Here we collect the surface energy and mean nearest-neighbour distance of 13 films with (110) faces. The values come from calculations with PET-OMat-S, run in UPET.

| crystal | crystal structure | film | surface energy (J/m²) | mean nearest-neighbour distance (Å) |
|---|---|---|---|---|
| Na2Te(110) | antifluorite | 10.4 Å | 0.3 | 3.0963 |
| Au(110) | fcc | 8.7 Å | 0.8 | 2.8488 |
| CaHfZnIr(110) | F-43m | 4.7 Å | 0.5 | 2.6891 |
| MnRh2Sn(110) | Heusler | 8.8 Å | 1.4 | 2.6500 |
| GaSb(110) | zinc blende | 4.3 Å | 0.4 | 2.6408 |
| NiW(110) | P4/mmm | 9.3 Å | 2.7 | 2.5787 |
| WMoSi4(110) | P4/mmm | 9.0 Å | 2.0 | 2.5463 |
| CdS(110) | zinc blende | 12.5 Å | 0.4 | 2.5233 |
| GaP(110) | zinc blende | 9.7 Å | 0.7 | 2.3639 |
| AlP(110) | zinc blende | 5.8 Å | 0.9 | 2.3497 |
| CrS2(110) | I-42d | 9.0 Å | 0.2 | 2.1268 |
| MgO(110) | rock salt | 14.9 Å | 2.2 | 2.0827 |
| TiO2(110) | rutile | 16.2 Å | 0.5 | 1.9071 |

We find no clear link between the surface energy and the mean nearest-neighbour distance here. The mean nearest-neighbour distance is largest for Na2Te(110), at 3.0963 Å. It is smallest for TiO2(110), at 1.9071 Å.